### Calculated mean nearest-neighbour distance, band gap and density of crystals that contain scandium

Calculations with SOGGA in VASP provided the mean nearest-neighbour distance, band gap and density of 11 crystals that contain scandium, which are summarized in the table below. The mean atomic mass listed in the table is not a calculated result. It follows directly from the chemical formula.

| crystal | structure | mean nearest-neighbour distance (Å) | mean atomic mass (u) | band gap (eV) | density (g/cm³) |
|---|---|---|---|---|---|
| ScHfSb | P4/nmm | 2.914 | 115 | 0.0 | 8.69 |
| ScHfSn | P4/nmm | 2.964 | 114 | 0.0 | 8.43 |
| Ba2ScBiO6 | R-3 | 2.227 | 62 | 2.0 | 7.17 |
| ScTaO4 | P2/c | 1.953 | 48 | 4.1 | 6.95 |
| BaSrScBiO6 | R3 | 2.191 | 57 | 2.1 | 6.77 |
| ScHfAl | P4/nmm | 2.917 | 83 | 0.0 | 6.52 |
| Sr2ScBiO6 | R-3 | 2.166 | 53 | 2.2 | 6.36 |
| YSc2InN4 | P4/mmm | 2.309 | 44 | 0.4 | 5.88 |
| ScAs | rock salt | 2.700 | 60 | 0.0 | 5.06 |
| LaScO3 | P-6m2 | 2.206 | 46 | 1.4 | 4.23 |
| Sc6AsN5 | P31m | 2.122 | 35 | 1.7 | 3.73 |

The band gap and the mean nearest-neighbour distance tend to move in opposite directions: a larger band gap usually comes with a smaller mean nearest-neighbour distance. An exception is found in BaSrScBiO6 and Sc6AsN5. The band gap is 2.1 eV for BaSrScBiO6 and 1.7 eV for Sc6AsN5, so BaSrScBiO6 has the larger band gap, while its mean nearest-neighbour distance, 2.191 Å, is larger than that of Sc6AsN5, 2.122 Å. If the table is split into the 5 crystals that contain oxygen and the remainder, the mean band gap is 2.4 eV in the first group and 0.3 eV in the second.